### Record of minimum direct gap, heat capacity at 300 K and elastic constant C12 for crystals of space group R-3m

Calculated values of minimum direct gap, heat capacity at 300 K and elastic constant C12 for 15 crystals of space group R-3m are given below. All runs used PBEsol in Quantum ESPRESSO 7.5.

| crystal | minimum direct gap (eV) | isobaric heat capacity at 300 K (J/(K·mol of atoms)) | C12 (GPa) |
|---|---|---|---|
| CsYTe2 | 1.85 | 24.9 | 15 |
| RbYTe2 | 2.00 | 25.0 | 16 |
| YTlTe2 | 1.11 | 25.1 | 17 |
| Ca2AsI | 1.68 | 24.6 | 20 |
| RbScSe2 | 1.96 | 24.5 | 23 |
| Ca2PBr | 1.70 | 24.1 | 23 |
| RbYS2 | 2.83 | 23.9 | 25 |
| LiYS2 | 2.80 | 23.6 | 33 |
| RbYO2 | 3.75 | 22.1 | 54 |
| KYO2 | 4.21 | 21.8 | 57 |
| CdCN2 | 2.36 | 17.7 | 62 |
| RbTlO2 | 1.07 | 23.0 | 78 |
| CaMgO2 | 4.37 | 20.5 | 81 |
| NaTaN2 | 1.89 | 19.9 | 84 |
| NaCoO2 | 0.83 | 18.8 | 93 |

The elastic constant C12 was highest for NaCoO2 (93 GPa) and lowest for CsYTe2 (15 GPa). In most cases, a crystal with a higher heat capacity at 300 K showed a lower elastic constant C12. One case ran the other way: YTlTe2, with the higher heat capacity at 300 K (25.1 J/(K·mol of atoms) against 24.9 J/(K·mol of atoms) for CsYTe2), had an elastic constant C12 of 17 GPa, higher than the 15 GPa of CsYTe2. Averaged over the 5 crystals that contain oxygen, the elastic constant C12 was 73 GPa, against 32 GPa for the rest.